**Data for crystals that contain gallium: elastic constant C11 and volume per atom**

For 18 crystals that contain gallium, the elastic constant C11 and volume per atom were calculated with PET-OMAD-S, using UPET 0.3.1. The values are given in the table below.

| crystal | structure | C11 (GPa) | volume per atom (Å³) |
|---|---|---|---|
| Li2Ga2SnAs | P3m1 | 50.57 | 19.171 |
| GaBi3Br3 | Pm-3m | 77.04 | 31.218 |
| AlGaInSb3 | P3m1 | 78.28 | 30.661 |
| Ga7Sb6As | R3m | 91.18 | 27.673 |
| GaInAs2 | P3m1 | 98.51 | 25.497 |
| Ga8Bi2SbP5 | R3m | 98.56 | 23.613 |
| SrGa2Au3 | P6/mmm | 107.48 | 19.988 |
| Ga2InAs2P | P3m1 | 108.22 | 23.606 |
| GaAg2BS4 | I-4 | 111.87 | 18.258 |
| Ga2In5P7 | R3m | 117.30 | 23.891 |
| La2ScGa9 | P-3m1 | 126.87 | 19.752 |
| Ga3AsP2 | P3m1 | 138.16 | 20.938 |
| GaIr2Bi | P-6m2 | 166.77 | 18.723 |
| Ga4SbN3 | P-43m | 173.36 | 14.961 |
| Ga2In3AsN6 | P3m1 | 200.21 | 13.903 |
| Ga2PN | P-4m2 | 223.52 | 15.352 |
| YScAl2Ga4N8 | I-4m2 | 254.00 | 12.248 |
| Ga3InN4 | I4/mmm | 301.18 | 10.312 |

For most entries, a larger volume per atom is accompanied by a lower elastic constant C11. An exception is found in Ga2In5P7 and Li2Ga2SnAs: Ga2In5P7 has the larger volume per atom of the two (23.891 Å³ against 19.171 Å³), yet its elastic constant C11 is higher than that of Li2Ga2SnAs (117.30 GPa against 50.57 GPa). The volume per atom ranges from 10.312 Å³ for Ga3InN4 to 31.218 Å³ for GaBi3Br3.